# Crystals that contain tantalum: basal-plane product of resistivity and mean free path and Young's modulus

Below are calculated basal-plane product of resistivity and mean free path and Young's modulus for 11 crystals that contain tantalum. The values come from PBEsol calculations run in the unnamed code.

| crystal | structure | basal-plane product of resistivity and mean free path (×10⁻¹⁶ Ω m²) | Young's modulus (GPa) |
|---|---|---|---|
| Ta2VC3 | P-3m1 | 8.79 | 537.75 |
| TaV2CN2 | P3m1 | 9.27 | 534.63 |
| TaMoC2 | P-3m1 | 8.84 | 511.44 |
| HfTa2CN2 | P3m1 | 6.49 | 441.37 |
| Ta2Mo2CN | I-4m2 | 12.67 | 400.21 |
| Ta2V2CN | P3m1 | 12.39 | 335.92 |
| TaVMoP3 | P-6 | 15.03 | 334.45 |
| TaAl3Ni2 | P4/mmm | 13.05 | 224.86 |
| TiTaAlRh | P4mm | 12.37 | 221.44 |
| TaGeC2 | R3m | 18.77 | 220.46 |
| ZrTaGe2 | R-3m | 14.98 | 158.44 |

Ta2VC3 has the highest Young's modulus in the table (537.75 GPa), and ZrTaGe2 has the lowest Young's modulus (158.44 GPa). A higher Young's modulus mostly goes with a smaller basal-plane product of resistivity and mean free path. TaV2CN2 has a higher Young's modulus than HfTa2CN2, 534.63 GPa against 441.37 GPa, but a larger basal-plane product of resistivity and mean free path, 9.27 ×10⁻¹⁶ Ω m² against 6.49 ×10⁻¹⁶ Ω m². This runs against the trend. The Young's modulus of TaAl3Ni2 (224.86 GPa) is close to that of TaGeC2 (220.46 GPa). Their basal-plane products of resistivity and mean free path, 13.05 ×10⁻¹⁶ Ω m² and 18.77 ×10⁻¹⁶ Ω m², are not. The mean Young's modulus is 425.97 GPa for the 7 crystals that contain carbon and 234.80 GPa for all others. Whether every crystal here can be synthesised is not established by the calculations, and some are purely hypothetical.